**Formation energy and density of states near the Fermi level across crystals that contain germanium**

The table lists the formation energy and density of states near the Fermi level of 11 crystals that contain germanium, which we calculate with LDA in the unnamed code.

| crystal | structure | formation energy (eV/atom) | DOS within 0.2 eV of the Fermi level (states/eV per atom) |
|---|---|---|---|
| Ge2Te | Cmcm | 0.0278 | 0.150 |
| Co3Si4Ge | R3 | −0.1572 | 0.615 |
| Ba2Ge2Te3Se3 | Cm | −0.7476 | 0.356 |
| Si3GeSnC3 | P3m1 | 0.3183 | 0.138 |
| CaGeSnPb5O2 | Amm2 | −0.6222 | 0.294 |
| Nb3Ge2Sn2C3 | R3m | 0.4389 | 0.685 |
| Pd2Ir2SiGe | P-6m2 | −0.2205 | 0.494 |
| CoPdSiGe | Pm | −0.5488 | 0.295 |
| NiIrGe2 | Pmc2_1 | −0.3674 | 0.309 |
| In2CdGeO6 | P-6m2 | −1.5751 | 0.086 |
| Ge3Pb | P3m1 | 0.2097 | 0.173 |

Across the table, the formation energy does not follow the density of states near the Fermi level in any clear way. Of all crystals listed, Nb3Ge2Sn2C3 shows the highest formation energy, at 0.4389 eV/atom, while In2CdGeO6 shows the lowest, at −1.5751 eV/atom.

Calculations of this kind do not show whether all of these crystals can be made, and some of them exist only on paper.